## Calculated formation energy, lattice parameter a and density of crystals of space group Ia-3

We calculated the formation energy, lattice parameter a and density of 12 crystals of space group Ia-3 at the MACE-MPA-0 level with MACE. The values are listed in the table below.

| crystal | formation energy (eV/atom) | a (Å) | density (g/cm³) |
|---|---|---|---|
| Al2O3 | −3.153 | 8.96 | 3.76 |
| Ga2O3 | −1.990 | 9.38 | 6.04 |
| Sc2O3 | −3.712 | 9.92 | 3.76 |
| Be3P2 | −0.255 | 10.18 | 2.24 |
| Gd2O3 | −3.641 | 10.85 | 7.54 |
| La2O3 | −3.626 | 11.40 | 5.84 |
| Mg3P2 | −0.681 | 12.00 | 2.07 |
| In2S3 | −0.506 | 12.34 | 4.61 |
| Cd3P2 | −0.052 | 12.51 | 5.41 |
| Hg3P2 | 0.253 | 12.67 | 8.67 |
| Cd3As2 | −0.082 | 12.95 | 5.96 |
| In2Se3 | −0.450 | 13.00 | 5.64 |

The lattice parameter a and the formation energy are positively correlated in this set, in that a larger lattice parameter a usually goes together with a higher formation energy. Gd2O3 and Ga2O3 depart from this trend: Gd2O3 has the larger lattice parameter a (10.85 Å against 9.38 Å), yet its formation energy is lower (−3.641 eV/atom against −1.990 eV/atom). The same departure from the trend is seen for Mg3P2 and Be3P2: the lattice parameter a is larger for Mg3P2 (12.00 Å) than for Be3P2 (10.18 Å), but the formation energy of Mg3P2 (−0.681 eV/atom) is lower than that of Be3P2 (−0.255 eV/atom).